Here we give the bulk modulus and mean nearest-neighbour distance of 11 crystals of two elements. The values come from vdW-DF-cx calculations in SIESTA 5.4.2.

| crystal | bulk modulus (GPa) | mean nearest-neighbour distance (Å) |
|---|---|---|
| Si3N4 (Fd-3m) | 282.9 | 1.819 |
| ZrO2 (P4_2/nmc) | 202.5 | 2.086 |
| HfN (rock salt) | 281.3 | 2.260 |
| CoSi2 (fluorite) | 187.5 | 2.319 |
| MnCo (CsCl type) | 214.2 | 2.444 |
| MgS (P6_3mc) | 53.8 | 2.476 |
| InP (WC type) | 64.2 | 2.802 |
| InAs (rock salt) | 67.6 | 2.854 |
| Sb2Se3 (R-3m) | 35.5 | 2.872 |
| CdTe (rock salt) | 58.5 | 3.022 |
| PbSe (CsCl type) | 55.7 | 3.251 |

Crystals with a larger mean nearest-neighbour distance mostly have a lower bulk modulus. There are exceptions. Among the departures from this tendency is InAs. Its mean nearest-neighbour distance of 2.854 Å exceeds the 2.476 Å of MgS, whereas its bulk modulus (67.6 GPa) is higher than the 53.8 GPa found for MgS. The bulk modulus ranges from 35.5 GPa for Sb2Se3 to 282.9 GPa for Si3N4. MnCo and MgS have nearly the same mean nearest-neighbour distance: 2.444 Å and 2.476 Å. Their bulk modulus differs clearly, 214.2 GPa against 53.8 GPa.